The formation energy and volume per atom below are computed values. We got them with PBE in the unnamed code, for 17 crystals of space group Cmcm. The mean atomic mass isn't a calculated result. It follows straight from the formula.

```
crystal      mean atomic mass (u)  formation energy (eV/atom)  volume per atom (Å³)
Li2AgF5                        27                     −1.9753                  14.5
Li2AuF5                        38                     −1.9743                  15.6
Cr4O5                          32                     −1.5599                  10.0
Fe4O5                          34                     −1.0058                  10.1
Ti2Co2MoSi3                    49                     −0.6982                  13.4
Ca2InN                         52                     −0.6866                  22.4
Co2Mo3Si3                      61                     −0.3842                  13.1
Fe2NiB3                        34                     −0.3424                   7.9
Fe2WB3                         55                     −0.3016                   8.8
Cu2O                           48                     −0.2993                  13.8
Fe2PtB3                        57                     −0.1622                   8.9
Cu2S                           53                     −0.1404                  16.9
GaWB                           88                     −0.1282                  11.9
Cu2Se                          69                     −0.0357                  18.5
Pd2Pt                         136                     −0.0204                  15.4
Cu2Te                          85                      0.1047                  21.3
Au2SiP2                        97                      0.1136                  19.9
```

Put the mean atomic mass next to the formation energy. Mostly, when one goes up, so does the other. The trend isn't perfect. Compare Ti2Co2MoSi3 with Fe2NiB3. Mean atomic mass: 49 u and 34 u. Formation energy: −0.6982 eV/atom and −0.3424 eV/atom. So Ti2Co2MoSi3 has the higher mean atomic mass, but its formation energy is lower. Same thing with Co2Mo3Si3 and Cu2O. Look at mean atomic mass first. Co2Mo3Si3 is at 61 u and Cu2O is at 48 u, so Co2Mo3Si3 has the higher mean atomic mass. Now formation energy. Co2Mo3Si3 is at −0.3842 eV/atom and Cu2O is at −0.2993 eV/atom. So the formation energy of Co2Mo3Si3 is lower. Average the formation energy over the 4 crystals that contain copper. You get −0.0927 eV/atom. Over the rest, −0.7020 eV/atom. Which crystal has the highest formation energy? That's Au2SiP2, at 0.1136 eV/atom. The lowest belongs to Li2AgF5, at −1.9753 eV/atom.